Here are 8 crystals that contain hafnium with their elastic constant C33, Poisson's ratio and elastic constant C13, calculated with MACE-MPA-0 using MACE.

```
crystal            C33 (GPa)  Poisson's ratio  C13 (GPa)
Hf2TiC2N (P3m1)        504.8            0.218        135
SrHfO2 (R3m)           141.8            0.354         24
Sr2HfTiO6 (P4mm)       179.5            0.249         76
HfTa2NbC4 (R3m)        600.6            0.246        222
ZrHfSiGe (P4/mmm)      272.2            0.271         23
KYHf2O6 (P4/mmm)       356.4            0.284         96
HfTiRuN3 (P3m1)        179.9            0.334         85
Hf2TaC2N (P-3m1)       511.3            0.234        171
```

Where the Poisson's ratio is higher, the elastic constant C33 tends to be lower. HfTa2NbC4 doesn't follow this. Its Poisson's ratio is higher than that of Hf2TiC2N (0.246 against 0.218), yet its elastic constant C33, 600.6 GPa, is higher than the 504.8 GPa of Hf2TiC2N. With 0.249 for Sr2HfTiO6 and 0.246 for HfTa2NbC4, the Poisson's ratio is close, but the elastic constant C33 comes out at 179.5 GPa and 600.6 GPa respectively.